### Elastic constant C11, formation energy and net spin moment per atom for a set of crystals of two elements

Calculated with PBEsol in VASP, the elastic constant C11, formation energy and net spin moment per atom of 8 crystals of two elements are summarized in the following table. The column of mean atomic masses follows from the composition alone and required no calculation.

```
crystal,mean atomic mass (u),C11 (GPa),formation energy (eV/atom),net moment per atom (μB)
FeO (rock salt),36,316.0,-0.902,2.000
V3Cu (Pm-3n),54,349.8,0.048,0.178
ZrFe2 (cubic Laves),68,245.7,-0.313,0.978
AgRu3 (Cu3Au type),103,387.6,0.618,0.391
VAu (P4/nmm),124,215.9,-0.024,0.205
EuTe (rock salt),140,112.6,-1.704,3.483
VAu3 (Cu3Au type),160,175.8,0.097,0.848
VAu3 (P4/mmm),160,212.0,-0.044,0.000
```

Crystals with a higher elastic constant C11 tend to have a lower mean atomic mass. One departure from this trend involves AgRu3 and FeO: although the elastic constant C11 of AgRu3 is higher (387.6 GPa versus 316.0 GPa), its mean atomic mass, 103 u, is higher than that of FeO, 36 u.